**Values of lattice parameter a and density for crystals with the zinc-blende structure that contain germanium**

For 16 crystals with the zinc-blende structure that contain germanium, the table gives the lattice parameter a and density as calculated with r2SCAN in GPAW 26.7.0. No calculation is needed for the mean atomic mass, which follows from the formula.

| crystal | a (Å) | mean atomic mass (u) | density (g/cm³) |
|---|---|---|---|
| GeC | 4.573 | 42.32 | 5.88 |
| SiGe | 5.557 | 50.36 | 3.90 |
| GeS | 6.037 | 52.34 | 3.16 |
| TiGe | 5.818 | 60.25 | 4.06 |
| GaGe | 5.723 | 71.18 | 5.04 |
| GeSe | 6.278 | 75.80 | 4.07 |
| NbGe | 5.822 | 82.77 | 5.57 |
| RuGe | 5.436 | 86.85 | 7.18 |
| RhGe | 5.449 | 87.77 | 7.21 |
| InGe | 6.128 | 93.72 | 5.41 |
| GeSn | 6.119 | 95.67 | 5.55 |
| GeTe | 6.695 | 100.11 | 4.43 |
| HfGe | 6.075 | 125.56 | 7.44 |
| TaGe | 5.817 | 126.79 | 8.56 |
| PtGe | 5.562 | 133.86 | 10.34 |
| GePb | 6.331 | 139.91 | 7.32 |

Where the density is higher, the mean atomic mass is mostly higher too. An exception is GeC: its density is higher than that of GeSe (5.88 g/cm³ against 4.07 g/cm³), yet its mean atomic mass is lower (42.32 u against 75.80 u). GeSe owes its lower density relative to GeC to the room its atoms take up: 30.9 Å³ per atom, compared with 12.0 Å³. Since density is mass per atom over volume per atom, this outweighs the heavier atoms. Also contrary to the tendency, NbGe has a higher density than GeTe, 5.57 g/cm³ compared with 4.43 g/cm³, while its mean atomic mass, at 82.77 u, is lower than the 100.11 u found for GeTe. The lower density of GeTe compared with NbGe, despite heavier atoms, follows from the volume per atom, 37.5 Å³ against 24.7 Å³. Density being mean atomic mass divided by volume per atom, the volume difference prevails. The series GeS 3.16 g/cm³, GeSe 4.07 g/cm³, GeTe 4.43 g/cm³ changes one element down a group, and the density increases at each step.